**Calculated maximum shift of a host atom, maximum atomic spin moment and outward shift of the neighbours of bismuth vacancies in crystals that contain oxygen**

The table lists the maximum shift of a host atom, maximum atomic spin moment and outward shift of the neighbours of 8 bismuth vacancies in crystals that contain oxygen, calculated with PBEsol in VASP 6.6.1.

```
crystal,crystal structure,defect,max. shift of a host atom (Å),max. spin moment of an atom (μB),mean outward shift of neighbours (Å)
AlFeBi2O6,R3,"Bi vacancy (site 2 of 2), cell of 39 atoms",0.295,3.7,0.15
BiFeO3,R3c,"Bi vacancy, cell of 29 atoms",0.307,3.6,0.25
CoSnBi2O6,R3,"Bi vacancy (site 2 of 2), cell of 29 atoms",0.746,2.8,0.25
NiSnBi2O6,R3,"Bi vacancy (site 1 of 2), cell of 29 atoms",0.690,0.9,0.32
Na3BiO4,P2/c,"Bi vacancy, cell of 31 atoms",0.324,0.8,0.26
Li2NbBiO6,R3,"Bi vacancy, cell of 39 atoms",0.558,0.7,0.28
Al4Bi2O9,Pbam,"Bi vacancy, cell of 29 atoms",0.536,0.4,0.22
CdBiClO2,–,"Bi vacancy, sheet, cell of 19 atoms",2.203,0.2,0.35
```

The maximum shift of a host atom is largest for the Bi vacancy in CdBiClO2 (2.203 Å) and smallest for the Bi vacancy in AlFeBi2O6 (0.295 Å). Where the maximum shift of a host atom is larger, the outward shift of the neighbours is mostly larger too. The Bi vacancy in CoSnBi2O6 and the Bi vacancy in Li2NbBiO6 go against this tendency. The maximum shift of a host atom of the Bi vacancy in CoSnBi2O6 is larger (0.746 Å against 0.558 Å), yet its outward shift of the neighbours is smaller: 0.25 Å against 0.28 Å.